Results for single layers: band gap and mean nearest-neighbour distance

We calculated the band gap and mean nearest-neighbour distance of 10 single layers with PBE+D3(BJ), using VASP 6.6.1, and collect the results here.

| crystal | band gap (eV) | mean nearest-neighbour distance (Å) |
|---|---|---|
| C | 0.000 | 1.42 |
| SnC | 0.921 | 2.08 |
| Pd3P2S8 | 1.784 | 2.11 |
| TiPdMoSe6 | 0.000 | 2.51 |
| Ga2In2TeSe3 | 1.117 | 2.55 |
| CdHgPCl | 0.000 | 2.55 |
| NbTeS | 0.000 | 2.58 |
| Sn5SeS9 | 1.150 | 2.59 |
| NbSe2 | 0.000 | 2.60 |
| YTe3 | 0.000 | 3.10 |

Of all the crystals listed, YTe3 has the largest mean nearest-neighbour distance (3.10 Å) and C the smallest (1.42 Å). In this table there is no clear relation between the band gap and the mean nearest-neighbour distance.